For 10 crystals that contain lead, the mean nearest-neighbour distance and density were calculated in VASP at the PBE level and are listed in the table. PBE usually gives volumes slightly larger than measured, and so densities slightly too low.

```
crystal     structure  mean nearest-neighbour distance (Å)  density (g/cm³)
Ba3PbSe4        Pm-3m                                3.280             5.50
LaInPb         I4_1md                                3.090             7.83
Pb7Se3S4         R-3m                                3.037             7.60
ZnHgPb6Te8       P2/m                                2.953             7.54
GePb             R-3m                                2.658             7.70
SiGe2PbSe5         Cm                                2.522             5.45
Si3Pb4C          P3m1                                2.480             6.86
Si6SnPb         P-42m                                2.465             4.21
CaTi2PbO6      P4/mmm                                2.112             6.02
GePb4C3            Cm                                2.112             9.14
```

At the two ends of the density range are GePb4C3, with 9.14 g/cm³, and Si6SnPb, with 4.21 g/cm³. The mean nearest-neighbour distance and the density show no clear relation in this table. Si3Pb4C and Si6SnPb are almost equal in mean nearest-neighbour distance, 2.480 Å and 2.465 Å, while the density is 6.86 g/cm³ for Si3Pb4C and 4.21 g/cm³ for Si6SnPb.